Density and volume per atom of crystals of space group Cm

We calculate the density and volume per atom of 16 crystals of space group Cm with PBE+D3(BJ), running VASP, and collect the results in this table. We derive the mean atomic mass from the chemical formula, not from the calculations.

| crystal | density (g/cm³) | volume per atom (Å³) | mean atomic mass (u) |
|---|---|---|---|
| GeSnBi4Te8 | 7.484 | 32.461 | 146 |
| BiSb5Te9 | 6.839 | 31.825 | 131 |
| ZrHfTe2Se2 | 7.134 | 26.489 | 114 |
| Sb4As3I3 | 5.994 | 30.269 | 109 |
| ZrHf2TeSe5 | 7.123 | 25.143 | 108 |
| SbAsTe2Se | 6.405 | 27.527 | 106 |
| TaWMo2Se8 | 8.188 | 20.086 | 99 |
| Zn2Sn2Te3Se3 | 5.871 | 27.941 | 99 |
| Re2SeS3 | 8.455 | 17.923 | 91 |
| NbWSe3S | 7.684 | 19.654 | 91 |
| In3Se2S | 5.225 | 28.309 | 89 |
| BiSbS3 | 5.762 | 24.607 | 85 |
| NbW3S8 | 7.128 | 17.489 | 75 |
| As3P | 5.120 | 20.735 | 64 |
| Ti2Br3Cl3 | 3.690 | 24.850 | 55 |
| NbAsS4 | 4.096 | 20.003 | 49 |

NbW3S8 shows the smallest volume per atom (17.489 Å³), while GeSnBi4Te8 shows the largest (32.461 Å³). Crystals with a higher mean atomic mass mostly have a larger volume per atom as well. Compare Re2SeS3 with Ti2Br3Cl3: Re2SeS3 has a higher mean atomic mass (91 u against 55 u), and still its volume per atom is smaller (17.923 Å³ against 24.850 Å³). ZrHf2TeSe5 also breaks the tendency: its mean atomic mass of 108 u is higher than the 89 u of In3Se2S, yet its volume per atom of 25.143 Å³ is smaller than the 28.309 Å³ of In3Se2S. The mean volume per atom is 19.049 Å³ among the 3 crystals that contain niobium and 26.013 Å³ among the others.